For this part of the work we calculated the densities of 7 crystals of space group P6_3/mmc, using PBE+D3(BJ) as implemented in the unnamed code, and the results are collected in the table below. The column for mean atomic mass is derived from the formulas alone and required no calculation.

| crystal | mean atomic mass (u) | density (g/cm³) |
|---|---|---|
| Ti | 47.9 | 4.8 |
| BN | 12.4 | 2.3 |
| GaS | 50.9 | 3.9 |
| Ca | 40.1 | 1.7 |
| Re | 186.2 | 21.1 |
| Zr | 91.2 | 6.8 |
| Si | 28.1 | 2.3 |

On the whole, crystals with a higher mean atomic mass also tend to have a higher density, although the trend is not without exceptions. The comparison between Ca and BN runs the other way. Although the mean atomic mass of Ca is higher, at 40.1 u against 12.4 u, its density is lower, at 1.7 g/cm³ against 2.3 g/cm³. Although the atoms of Ca are heavier, it is the less dense of the two because they take up more room, with a volume per atom of 40.2 Å³ against 9.0 Å³ for BN. Since density is the mean atomic mass divided by the volume per atom, the larger volume accounts for the result.